Crystals of space group Imm2 that contain sulfur and their lattice parameter a and minimum direct gap

Calculations with LDA in SIESTA gave the lattice parameter a and minimum direct gap of 9 crystals of space group Imm2 that contain sulfur. The table shows the results. The column for mean atomic mass does not come from the calculations. It is taken from the formula.

| crystal | a (Å) | minimum direct gap (eV) | mean atomic mass (u) |
|---|---|---|---|
| WMoTe3S | 3.41 | 0.478 | 115.77 |
| W2TeS3 | 3.22 | 0.823 | 98.58 |
| MgCdHg3S5 | 4.11 | 0.475 | 89.88 |
| ZnCd2Hg2S5 | 4.03 | 0.538 | 85.17 |
| Cd4HgS5 | 4.08 | 0.752 | 81.05 |
| W3MoS8 | 3.13 | 1.520 | 75.33 |
| Zn5TeSe3S | 4.01 | 1.120 | 72.35 |
| Zn5TeSe2S2 | 3.96 | 0.956 | 67.66 |
| WMo3S8 | 3.13 | 1.515 | 60.68 |

The smallest minimum direct gap belongs to MgCdHg3S5 (0.475 eV). The largest belongs to W3MoS8 (1.520 eV). In most cases, a larger minimum direct gap comes with a lower mean atomic mass. W2TeS3 and ZnCd2Hg2S5 go against this trend. W2TeS3 has the larger minimum direct gap of the two, 0.823 eV against 0.538 eV. Yet its mean atomic mass is higher: 98.58 u against 85.17 u. WMoTe3S and MgCdHg3S5 have nearly the same minimum direct gap, 0.478 eV and 0.475 eV. Their mean atomic mass differs clearly: 115.77 u against 89.88 u.